For 20 films with (11-20) faces, the band gap, electron affinity and surface energy were calculated with PBE in VASP. The results follow.

```json
[
  {"crystal": "AlInCu2O4(11-20)", "crystal structure": "P-3m1", "film": "6.2 Å", "band gap (eV)": 0.48, "electron affinity (eV)": 4.3, "surface energy (J/m²)": 0.6},
  {"crystal": "GaCuO2(11-20)", "crystal structure": "P6_3/mmc", "film": "7.6 Å", "band gap (eV)": 0.59, "electron affinity (eV)": 4.2, "surface energy (J/m²)": 0.9},
  {"crystal": "InAlN2(11-20)", "crystal structure": "R3m", "film": "10.0 Å", "band gap (eV)": 0.82, "electron affinity (eV)": 4.3, "surface energy (J/m²)": 1.3},
  {"crystal": "GaInN2(11-20)", "crystal structure": "P3m1", "film": "6.8 Å", "band gap (eV)": 0.88, "electron affinity (eV)": 4.6, "surface energy (J/m²)": 1.2},
  {"crystal": "InP(11-20)", "crystal structure": "wurtzite", "film": "14.7 Å", "band gap (eV)": 1.04, "electron affinity (eV)": 4.2, "surface energy (J/m²)": 0.5},
  {"crystal": "GaInAs2(11-20)", "crystal structure": "P3m1", "film": "8.4 Å", "band gap (eV)": 1.11, "electron affinity (eV)": 4.0, "surface energy (J/m²)": 0.4},
  {"crystal": "In2BSb2P(11-20)", "crystal structure": "P3m1", "film": "4.2 Å", "band gap (eV)": 1.11, "electron affinity (eV)": 3.9, "surface energy (J/m²)": 0.3},
  {"crystal": "HgSnPN(11-20)", "crystal structure": "P3m1", "film": "3.9 Å", "band gap (eV)": 1.25, "electron affinity (eV)": 3.9, "surface energy (J/m²)": 0.3},
  {"crystal": "ZnSiN2(11-20)", "crystal structure": "R-3m", "film": "8.5 Å", "band gap (eV)": 1.27, "electron affinity (eV)": 4.1, "surface energy (J/m²)": 1.3},
  {"crystal": "Pb2SeS(11-20)", "crystal structure": "P3m1", "film": "7.6 Å", "band gap (eV)": 1.66, "electron affinity (eV)": 3.0, "surface energy (J/m²)": 0.1},
  {"crystal": "Al2Ga3As5(11-20)", "crystal structure": "R3m", "film": "4.1 Å", "band gap (eV)": 1.72, "electron affinity (eV)": 3.7, "surface energy (J/m²)": 0.5},
  {"crystal": "ZnHgS2(11-20)", "crystal structure": "P3m1", "film": "6.0 Å", "band gap (eV)": 1.79, "electron affinity (eV)": 4.2, "surface energy (J/m²)": 0.2},
  {"crystal": "Al2CS(11-20)", "crystal structure": "R3m", "film": "3.5 Å", "band gap (eV)": 1.85, "electron affinity (eV)": 3.0, "surface energy (J/m²)": 0.7},
  {"crystal": "CdMoSnO6(11-20)", "crystal structure": "P312", "film": "10.7 Å", "band gap (eV)": 1.91, "electron affinity (eV)": 5.5, "surface energy (J/m²)": 0.7},
  {"crystal": "Zn3CdSe2S2(11-20)", "crystal structure": "P3m1", "film": "6.0 Å", "band gap (eV)": 2.07, "electron affinity (eV)": 3.9, "surface energy (J/m²)": 0.3},
  {"crystal": "Zn5SeS4(11-20)", "crystal structure": "R3m", "film": "5.8 Å", "band gap (eV)": 2.31, "electron affinity (eV)": 3.7, "surface energy (J/m²)": 0.4},
  {"crystal": "KInS2(11-20)", "crystal structure": "R-3m", "film": "3.9 Å", "band gap (eV)": 2.61, "electron affinity (eV)": 2.7, "surface energy (J/m²)": 0.1},
  {"crystal": "ZnBeO2(11-20)", "crystal structure": "P3m1", "film": "4.5 Å", "band gap (eV)": 2.62, "electron affinity (eV)": 3.6, "surface energy (J/m²)": 0.7},
  {"crystal": "Na3I2Cl(11-20)", "crystal structure": "P-3m1", "film": "8.8 Å", "band gap (eV)": 3.39, "electron affinity (eV)": 2.4, "surface energy (J/m²)": 0.2},
  {"crystal": "BN(11-20)", "crystal structure": "wurtzite", "film": "12.8 Å", "band gap (eV)": 4.03, "electron affinity (eV)": 2.7, "surface energy (J/m²)": 2.2}
]
```

No crystal in the table exceeds the electron affinity of CdMoSnO6(11-20), which is 5.5 eV. None falls below that of Na3I2Cl(11-20), which is 2.4 eV. A larger band gap generally goes with a smaller electron affinity.

An exception is CdMoSnO6(11-20). With a larger band gap than GaInAs2(11-20) (1.91 eV and 1.11 eV), it has the larger electron affinity (5.5 eV and 4.0 eV). Dividing the table by whether the crystals contain oxygen gives 4 crystals with a mean electron affinity of 4.4 eV and a remainder with a mean of 3.6 eV.